Crystals that contain selenium and their calculated Young's modulus, volume per atom and bulk modulus

Each row is one of 19 crystals that contain selenium, and the columns give the Young's modulus, volume per atom and bulk modulus. The numbers are calculated, using PBEsol as implemented in VASP 6.6.1.

| crystal | structure | Young's modulus (GPa) | volume per atom (Å³) | bulk modulus (GPa) |
|---|---|---|---|---|
| SnSe2 | Pbca | 9.82 | 28.298 | 29.6 |
| ZnSnSe2 | Pm | 32.70 | 25.703 | 35.1 |
| Na2Cd3Se4 | P-43m | 31.07 | 27.764 | 36.4 |
| TlBiTeSe | C2/m | 53.86 | 31.017 | 38.2 |
| GeSnSeS | R3m | 75.55 | 22.805 | 49.1 |
| Pb2TeSe | P4/mmm | 70.24 | 31.023 | 49.3 |
| Pb4TeSe3 | Pm-3m | 71.64 | 29.784 | 50.9 |
| Hg4Se3S | P-43m | 39.56 | 28.109 | 53.4 |
| Ca3MgSe4 | Pm-3m | 87.52 | 24.234 | 54.3 |
| Cd2HgSe2S | I-4m2 | 42.10 | 27.302 | 55.0 |
| MgZnSe2 | Pmc2_1 | 52.01 | 24.273 | 55.4 |
| MgPb3Se4 | Pm-3m | 78.62 | 26.835 | 55.4 |
| AlAgSe2 | R-3m | 41.35 | 22.785 | 61.7 |
| In2Se3 | R-3c | 47.82 | 25.493 | 64.3 |
| Zn2CdSe2S | I-4m2 | 63.71 | 23.063 | 64.5 |
| AlGa3Se6 | R3 | 65.80 | 21.069 | 75.4 |
| Cd6SeS5 | P-3m1 | 94.99 | 20.209 | 82.3 |
| ZnBe3SeS3 | R3m | 126.56 | 16.121 | 85.4 |
| ZrPbSeO2 | P4/mmm | 137.21 | 18.607 | 111.0 |

If you scan the bulk modulus column, the top value belongs to ZrPbSeO2 with 111.0 GPa and the bottom value to SnSe2 with 29.6 GPa. Roughly speaking, the crystals with the larger volume per atom are the ones with the lower bulk modulus, though there are exceptions.

MgPb3Se4 and GeSnSeS go against the trend. MgPb3Se4 has the larger volume per atom of the two (26.835 Å³ versus 22.805 Å³), but its bulk modulus of 55.4 GPa is higher than the 49.1 GPa we get for GeSnSeS. If we split the table, the 3 crystals that contain tin average 37.9 GPa in bulk modulus, and the others average 62.1 GPa. It is worth remembering that some of these crystals exist only on paper, and calculations of this kind do not show which of them can be made.